# Computed mean nearest-neighbour distance, layer spacing and energy above the bulk for sheets that contain cadmium

The table below gives mean nearest-neighbour distance, layer spacing and energy above the bulk for 9 sheets that contain cadmium. All values were obtained from SevenNet-0+D3(BJ) calculations carried out in SevenNet 0.13.0.

| crystal | form | mean nearest-neighbour distance (Å) | layer spacing (Å) | energy above the bulk (J/m²) |
|---|---|---|---|---|
| CdI2O6 | 2 layers | 1.9052 | 8.5585 | 0.9 |
| In2Cd2O5 | 2 layers | 2.2460 | 12.4582 | 0.4 |
| CdPSe3 | 2 layers | 2.3299 | 6.4146 | 0.3 |
| ZnCdP2S6 | 2 layers | 2.1491 | 6.4271 | 0.3 |
| Cd2PCl | 3 layers | 2.5375 | 7.0763 | 0.2 |
| CdI2 | 2 layers | 3.0029 | 6.8616 | 0.2 |
| CdCl2 | 2 layers | 2.6601 | 5.9187 | 0.2 |
| ZnCdBr4 | 2 layers | 2.6710 | 6.2953 | 0.2 |
| CdGeBr6 | 2 layers | 2.5514 | 6.2946 | 0.2 |

The values of the mean nearest-neighbour distance span a range between CdI2O6, at 1.9052 Å, and CdI2, at 3.0029 Å. As a rule, though not without exceptions, the crystals with the higher energies above the bulk show the smaller mean nearest-neighbour distances. In2Cd2O5 runs against this trend. Its energy above the bulk is higher than that of ZnCdP2S6 (0.4 J/m² against 0.3 J/m²), yet its mean nearest-neighbour distance is larger (2.2460 Å against 2.1491 Å).